Surface energy, band gap and work function across a set of films that contain selenium

For 11 films that contain selenium, the table gives surface energy, band gap and work function as calculated with PBEsol in Quantum ESPRESSO 7.5.

```
crystal	crystal structure	film	surface energy (J/m²)	band gap (eV)	work function (eV)
Ni3Se4(001)	C2/m	15.8 Å	1.039	0.00	5.198
InMo3Se3(0001)	P6_3/m	11.2 Å	1.030	0.00	4.535
PdSeS(010)	Pca2_1	5.7 Å	0.877	0.00	4.797
SnPbSe2(11-20)	R-3m	6.4 Å	0.558	0.00	4.179
CuSe(110)	zinc blende	3.8 Å	0.496	0.00	5.658
SnSe(110)	rock salt	10.5 Å	0.454	0.00	4.203
ZrHfSe4(11-20)	R-3m	7.4 Å	0.444	0.00	4.848
Bi3Se2S(11-20)	P-3m1	9.0 Å	0.432	0.00	3.873
AgSe(110)	zinc blende	6.2 Å	0.402	0.00	5.733
TlCu2Se2(101)	I4/mmm	7.3 Å	0.380	0.00	5.236
PdSe2(010)	Pa-3	12.0 Å	0.365	0.00	4.835
```

Ni3Se4(001) shows the highest surface energy here (1.039 J/m²), PdSe2(010) the lowest (0.365 J/m²). Across the table, the surface energy and the work function vary without a clear connection.